Crystals of space group P6_3/mmc: volume per atom and shear modulus

We ran MACE-MPA-0+D3(BJ) calculations in MACE for 11 crystals of space group P6_3/mmc. The table shows the resulting volume per atom and shear modulus.

| crystal | volume per atom (Å³) | shear modulus (GPa) |
|---|---|---|
| RbNiCl3 | 24.921 | 10 |
| InSe | 30.354 | 14 |
| ScN | 13.073 | 80 |
| NaAgCO3 | 12.904 | 14 |
| InS | 27.120 | 24 |
| RbZnCl3 | 25.568 | 7 |
| ScAlO3 | 10.396 | 105 |
| RbCl | 44.396 | 4 |
| YAlO3 | 11.854 | 82 |
| Cs3AgO | 37.833 | 9 |
| InTe | 35.297 | 12 |

RbCl has the lowest shear modulus of all entries. ScAlO3 has the highest shear modulus. As a rule, a larger volume per atom comes with a lower shear modulus. There may be exceptions. Compare InTe (volume per atom 35.297 Å³, shear modulus 12 GPa) with RbZnCl3 (volume per atom 25.568 Å³, shear modulus 7 GPa). InTe has the larger volume per atom, yet the higher shear modulus. For ScN and NaAgCO3, the volume per atom is close: 13.073 Å³ versus 12.904 Å³. The shear modulus is not close: 80 GPa versus 14 GPa.